Notes on crystals of space group P4/nmm that contain chlorine: band gaps

This table gives the band gaps of 8 crystals of space group P4/nmm that contain chlorine. The values are results of calculations with LDA in GPAW 26.7.0. Each structure had first been relaxed with a different method, PBEsol. The column for mean atomic mass is taken from the formula alone, not from the calculations.

\begin{tabular}{lrr}
\hline
crystal & band gap (eV) & mean atomic mass (u) \\
\hline
BaMgBiCl & 0.00 & 101.5 \\
CsKAgSbCl6 & 1.07 & 61.4 \\
CsRbSCl6 & 2.15 & 51.5 \\
CsKScAgCl6 & 3.02 & 53.8 \\
BaMgAsCl & 0.00 & 68.0 \\
SrClF & 5.60 & 47.4 \\
CsKTlAgCl6 & 0.00 & 69.7 \\
BaMgPCl & 0.00 & 57.0 \\
\hline
\end{tabular}

On average, the band gap is 0.00 eV for the 3 crystals that contain magnesium, and 2.37 eV for the rest. An inverse trend is visible. Crystals with a larger band gap mostly show a lower mean atomic mass. CsKAgSbCl6 is an exception. Its band gap is larger than that of BaMgPCl (1.07 eV against 0.00 eV). Yet its mean atomic mass, 61.4 u, is higher than that of BaMgPCl, 57.0 u.